Change in volume per atom, distance to the site's neighbours and density of states near the Fermi level of point defects in crystals that contain tin

We calculated the change in volume per atom, distance to the site's neighbours and density of states near the Fermi level of 12 point defects in crystals that contain tin with PBEsol, running the calculations in the unnamed plane-wave code. The table gathers the results.

| crystal | crystal structure | defect | change in volume (%) | mean distance to neighbours (Å) | DOS within 0.4 eV of the Fermi level (states/eV per atom) |
|---|---|---|---|---|---|
| Cu5Sn2Te7 | C2 | 20% In | 7.83 | 2.830 | 0.321 |
| Si4Ge3SnC2 | Cm | Bi-doped, cell of 30 atoms | 2.43 | 2.615 | 0.109 |
| Au2PdSn3 | P-3m1 | 25% Zn | 0.94 | 2.759 | 0.378 |
| CuSn2Sb3 | Cc | Bi-doped, cell of 36 atoms | 0.85 | 2.991 | 0.226 |
| PtSn3P2 | P1 | 12.5% Ge | 0.78 | 2.579 | 0.247 |
| TiSnSe | P3m1 | Cl-doped, cell of 27 atoms | −0.12 | 2.391 | 0.639 |
| CdAg5Sn2 | Pmm2 | Mg-doped, cell of 32 atoms | −0.44 | 2.989 | 0.264 |
| InAuPd2Sn | P3m1 | Fe-doped, cell of 30 atoms | −0.76 | 2.761 | 0.460 |
| GeSn4 | C2/m | Al-doped, cell of 30 atoms | −1.30 | 2.658 | 0.142 |
| Si2Ge2SnC | Cm | Ga-doped, cell of 36 atoms | −1.55 | 2.336 | 0.171 |
| Sn | diamond | 3.12% Fe | −1.95 | 2.556 | 0.293 |
| Ba2RuSnO6 | P4/mmm | Cr-doped, cell of 40 atoms | −2.15 | 1.953 | 0.432 |

The highest density of states near the Fermi level belongs to Cl-doped TiSnSe (0.639 states/eV per atom), the lowest to Bi-doped Si4Ge3SnC2 (0.109 states/eV per atom). Plotting density of states near the Fermi level against change in volume per atom for these crystals would give no clear trend. The 3 crystals that contain germanium have a mean density of states near the Fermi level of 0.141 states/eV per atom. For the others the mean is 0.362 states/eV per atom.